Below are the change in volume per atom and distance to the site's neighbours for 17 point defects in crystals that contain indium, calculated with r2SCAN as implemented in VASP.

| crystal | crystal structure | defect | change in volume (%) | mean distance to neighbours (Å) |
|---|---|---|---|---|
| In3Ag12Au | Pmmm | 4.17% Cd | 0.477 | 2.96 |
| Al2In5Sb2As5 | R3m | 25% Si | 0.029 | 2.56 |
| AlIn2N3 | P3m1 | Ga-doped, cell of 36 atoms | 0.444 | 2.05 |
| GaInAs2 | R3m | Pb-doped, cell of 28 atoms | 1.779 | 2.74 |
| GaInP2 | Cm | 12.5% Sn | 0.914 | 2.57 |
| NbInO4 | P2/c | Pb-doped, cell of 24 atoms | 2.605 | 2.31 |
| AlGaInAs3 | P3m1 | Pb-doped, cell of 24 atoms | 2.052 | 2.73 |
| In5SbAs4 | R3m | 20% Mg | -1.226 | 2.63 |
| In2Pt8As | P4/mmm | Sn-doped, cell of 44 atoms | 0.051 | 2.85 |
| Al2In4Sb5P | P3m1 | Se-doped, cell of 36 atoms | -0.414 | 2.72 |
| In4PbTe3 | I4/mcm | 16.7% Br | -0.272 | 3.53 |
| InN | zinc blende | O-doped, cell of 32 atoms | 0.608 | 2.24 |
| InP3 | R-3m | 8.33% As | 1.210 | 2.32 |
| In2Ag9Au | P4/mmm | Pb-doped, cell of 24 atoms | 1.558 | 3.01 |
| Ga3In3As5P | Pmm2 | Sn-doped, cell of 24 atoms | 1.768 | 2.62 |
| Sc2AlInN4 | I-4m2 | Cd-doped, cell of 32 atoms | 0.865 | 2.38 |
| GaInSb2 | P3m1 | S-doped, cell of 36 atoms | -0.941 | 2.61 |

In this table the change in volume per atom and the distance to the site's neighbours show no clear relation to each other. Averaged over the 4 entries that contain antimony, the change in volume per atom is -0.638 %, while the remaining crystals average 1.081 %. Pb-doped NbInO4 has the largest change in volume per atom in the table at 2.605 %, while In5SbAs4 with 20% Mg has the smallest at -1.226 %.